The Debye temperature, elastic constant C12, elastic constant C33 and lattice parameter a shown below for 6 crystals of space group I4/mcm that contain oxygen were calculated with MACE-MPA-0, with every run done in MACE.

| crystal | elastic Debye temperature (K) | C12 (GPa) | C33 (GPa) | a (Å) |
|---|---|---|---|---|
| SrSbNO2 | 509.9 | 72.58 | 336 | 5.771 |
| Ca3TiO5 | 472.6 | 43.64 | 168 | 6.610 |
| Sr3TiO5 | 375.4 | 34.27 | 143 | 7.005 |
| Ba3GaO5 | 241.4 | 50.70 | 96 | 7.419 |
| Ba3AlO5 | 227.6 | 54.70 | 102 | 7.398 |
| Ba4NaBi3O | 154.6 | 10.01 | 47 | 8.825 |

The highest elastic constant C33 in the table, 336 GPa, is found for SrSbNO2. At the other end, Ba4NaBi3O has the lowest elastic constant C33, 47 GPa. Sorting the table by elastic constant C33 lists the crystals in precisely the reverse order of sorting it by lattice parameter a.